## Minimum direct gaps of crystals of space group R32

I run HSE06@PBE calculations in GPAW 26.7.0 for 9 crystals of space group R32, and the table shows the resulting minimum direct gaps. For the structures, I rely on relaxations done with PBEsol before the present calculations. Unlike the other columns, the mean atomic mass follows directly from the formula.

```
crystal     mean atomic mass (u)  minimum direct gap (eV)
GaInS3                     56.14                     1.54
LaAl2BO6                   29.97                     4.93
KBe2BO3F2                  17.10                     8.03
CsBe2BO3F2                 27.53                     7.93
RbBe2BO3F2                 22.26                     7.93
YAlS3                      42.41                     2.94
CaZrAl2O6                  28.13                     5.69
ZnSnO3                     46.42                     3.07
HfCdO3                     67.78                     4.22
```

Of all the crystals here, KBe2BO3F2 comes out with the largest minimum direct gap (8.03 eV), while GaInS3 has the smallest (1.54 eV). The mean atomic mass and the minimum direct gap mostly run against each other. A higher mean atomic mass usually comes with a smaller minimum direct gap. Compare HfCdO3 with YAlS3. The mean atomic mass is 67.78 u for HfCdO3 and 42.41 u for YAlS3. The minimum direct gap is 4.22 eV and 2.94 eV. So HfCdO3 has the higher mean atomic mass and yet the larger minimum direct gap. Of the crystals in the table, 3 contain beryllium. Their mean minimum direct gap is 7.96 eV, against 3.73 eV for the others.